### Calculated mean nearest-neighbour distance and transverse speed of sound of crystals of 5 elements

Calculations with PET-OMAD-S in UPET gave the mean nearest-neighbour distance and transverse speed of sound of the 14 crystals of 5 elements in this table.

| crystal | mean nearest-neighbour distance (Å) | transverse speed of sound (km/s) |
|---|---|---|
| Cd2Pb2TeSe2S (Pc) | 2.796 | 1.1 |
| Na2HgSnSe3S (Cm) | 2.609 | 1.3 |
| Cd3Hg3Te2SeS3 (P31m) | 2.588 | 1.4 |
| ZnCuAgSnTe4 (Aem2) | 2.602 | 1.6 |
| Zn2Cd4Te4SeS (C2) | 2.604 | 1.7 |
| Li2YSbTe3Se (Pm) | 2.798 | 1.9 |
| AlIn5Sb4AsN (Pm) | 2.505 | 1.9 |
| Zn5CdTeSe3S2 (Cm) | 2.408 | 2.2 |
| Al2In2SbAs2P (Amm2) | 2.503 | 2.4 |
| Ti2WMoCN (Imm2) | 2.035 | 3.2 |
| BaSrNbAlO6 (F-43m) | 2.111 | 4.1 |
| Sc3AlGaIn3N8 (Cm) | 2.185 | 4.1 |
| Sc2AlGaB2N6 (Cm) | 1.727 | 4.3 |
| NaLiSi2Ge2N6 (Cm) | 1.821 | 4.8 |

NaLiSi2Ge2N6 has the highest transverse speed of sound in the table, 4.8 km/s. Cd2Pb2TeSe2S has the lowest transverse speed of sound, 1.1 km/s. Where the transverse speed of sound is higher, the mean nearest-neighbour distance tends to be smaller. The tendency does not hold for Li2YSbTe3Se against Cd3Hg3Te2SeS3. With a transverse speed of sound of 1.9 km/s against 1.4 km/s, Li2YSbTe3Se still has a mean nearest-neighbour distance of 2.798 Å, which is larger than the 2.588 Å of Cd3Hg3Te2SeS3. For the 6 crystals that contain selenium, the mean transverse speed of sound is 1.6 km/s. For the rest it is 3.3 km/s.